Table 1 lists the minimum direct gap and lattice parameter a of 8 crystals of space group I4_1/a, calculated at the PBEsol level with VASP 6.6.1.

```
crystal,minimum direct gap (eV),a (Å)
ZrHfSe4,0.6,6.47
LaNbS4,1.2,6.36
BiAsS4,0.5,6.09
CaCu2O4,0.7,5.70
ThGeO4,4.1,5.14
LuVO4,2.5,4.96
NaAlH4,4.5,4.93
ZrSiO4,4.4,4.74
```

There is a clear tendency for the minimum direct gap to be smaller in crystals whose lattice parameter a is larger. One departure from this trend involves ZrHfSe4 and BiAsS4: although the lattice parameter a of ZrHfSe4 is larger (6.47 Å versus 6.09 Å), its minimum direct gap, 0.6 eV, is larger than that of BiAsS4, 0.5 eV. The lattice parameter a hardly distinguishes LuVO4 (4.96 Å) from NaAlH4 (4.93 Å), but the minimum direct gap does, at 2.5 eV and 4.5 eV. Among the crystals listed, the largest minimum direct gap is found for NaAlH4, at 4.5 eV, while BiAsS4 has the smallest, at 0.5 eV.